### Calculated band gap, electron affinity, ionisation energy and mean nearest-neighbour distance for films that contain oxygen

The table below gives the band gap, electron affinity, ionisation energy and mean nearest-neighbour distance of 16 films that contain oxygen, calculated with LDA in SIESTA.

| crystal | crystal structure | film | band gap (eV) | electron affinity (eV) | ionisation energy (eV) | mean nearest-neighbour distance (Å) |
|---|---|---|---|---|---|---|
| SrZrO2(11-20) | R3m | 5.5 Å | 0.2 | 1.962 | 2.2 | 2.07 |
| HfWO4(100) | P4/nmm | 3.5 Å | 0.2 | 3.680 | 3.9 | 1.97 |
| K2PdO2(010) | Immm | 5.3 Å | 0.6 | 1.011 | 1.6 | 2.17 |
| Mg2ZnCdO4(001) | – | 12 Å, Cd at the surface | 0.6 | 4.117 | 4.8 | 2.09 |
| TaVO5(010) | P2_1/m | 9.3 Å | 1.0 | 5.476 | 6.5 | 1.79 |
| Bi2SeO2(101) | I4/mmm | 11.1 Å | 1.2 | 3.519 | 4.7 | 2.38 |
| SnO2(100) | rutile | 4.8 Å | 1.5 | 6.555 | 8.1 | 2.03 |
| MgZnO2(110) | P4/mmm | 10.6 Å | 1.6 | 2.987 | 4.6 | 2.09 |
| In2O3(0001) | R-3c | 7.3 Å | 1.7 | 5.589 | 7.3 | 2.06 |
| MgO(110) | rock salt | 17.9 Å | 2.2 | 2.360 | 4.6 | 2.06 |
| NbInO4(001) | P2/c | 7.7 Å | 2.4 | 4.287 | 6.7 | 1.92 |
| HfO2(100) | P4_2/nmc | 5.3 Å | 2.6 | 2.160 | 4.7 | 2.07 |
| ZrTiO4(001) | I4_1/a | 5.2 Å | 3.2 | 4.304 | 7.5 | 1.87 |
| TiO2(100) | rutile | 4.6 Å | 3.3 | 4.842 | 8.2 | 1.81 |
| SiO2(001) | rutile | 5.4 Å | 4.3 | 3.911 | 8.2 | 1.67 |
| CaSO4(001) | Cmcm | 14.0 Å | 5.8 | 1.369 | 7.2 | 1.62 |

Crystals with a higher ionisation energy tend, on the whole, to have a smaller mean nearest-neighbour distance. Mg2ZnCdO4(001) and HfWO4(100) illustrate an exception: the ionisation energy of Mg2ZnCdO4(001) (4.8 eV) is higher than that of HfWO4(100) (3.9 eV), but the mean nearest-neighbour distance of Mg2ZnCdO4(001) (2.09 Å) is larger than that of HfWO4(100) (1.97 Å). The mean nearest-neighbour distance ranges from 1.62 Å for CaSO4(001) up to 2.38 Å for Bi2SeO2(101).